## Maximum gap near the Fermi level, outward shift of the neighbours and maximum shift of a host atom for a set of point defects in crystals that contain nitrogen

For 16 point defects in crystals that contain nitrogen we tabulate the maximum gap near the Fermi level, outward shift of the neighbours and maximum shift of a host atom. These are computed results, obtained with PBEsol using the unnamed plane-wave code.

```
crystal	crystal structure	defect	max. gap near the Fermi level (eV)	mean outward shift of neighbours (Å)	max. shift of a host atom (Å)
Ge3N4	I-43d	Ge vacancy, cell of 27 atoms	1.113	0.011	0.1
Sc2AlIn2N5	R3m	Al-on-Sc antisite (site 2 of 2), cell of 40 atoms	1.492	-0.075	0.1
Sc3InN4	R-3m	Sc vacancy (site 1 of 2), cell of 31 atoms	1.031	0.135	0.1
Sc5InN6	P2/m	In-on-Sc antisite (site 2 of 3), cell of 24 atoms	0.935	0.057	0.1
AlN	zinc blende	Al vacancy, cell of 53 atoms	2.086	0.215	0.2
Sc2InN3	P-3m1	N vacancy (next to 6 Sc), cell of 23 atoms	0.314	0.064	0.1
Sc6InN7	C2/m	In-on-Sc antisite (site 3 of 3), cell of 28 atoms	0.677	0.062	0.1
ScInN2	P3m1	In vacancy, −2% biaxial strain in the (0001) plane, cell of 35 atoms	1.072	0.164	0.2
Y2ScGaN4	R3m	Y vacancy (site 2 of 2), cell of 31 atoms	0.825	0.132	0.2
Al3Ga2InN6	Pm	N-on-Al antisite (site 3 of 3), cell of 24 atoms	0.847	0.103	0.2
HC2N3	Cmc2_1	H vacancy, cell of 47 atoms	3.581	0.067	0.1
ScAl2InN4	P3m1	In-on-Sc antisite, cell of 32 atoms	1.401	0.056	0.1
Si2N2O	Cmc2_1	Si vacancy, cell of 29 atoms	4.205	0.087	0.2
SiGe4SnN8	I-4	Si-on-Ge antisite, cell of 28 atoms	1.699	-0.094	0.1
GaAlN2	Cm	Ga-on-Al antisite (site 2 of 3), cell of 36 atoms	2.820	0.046	0.1
Si3N4	I-43d	N vacancy, cell of 55 atoms	2.155	-0.058	0.1
```

Across the table, the maximum gap near the Fermi level does not follow the outward shift of the neighbours in any clear way.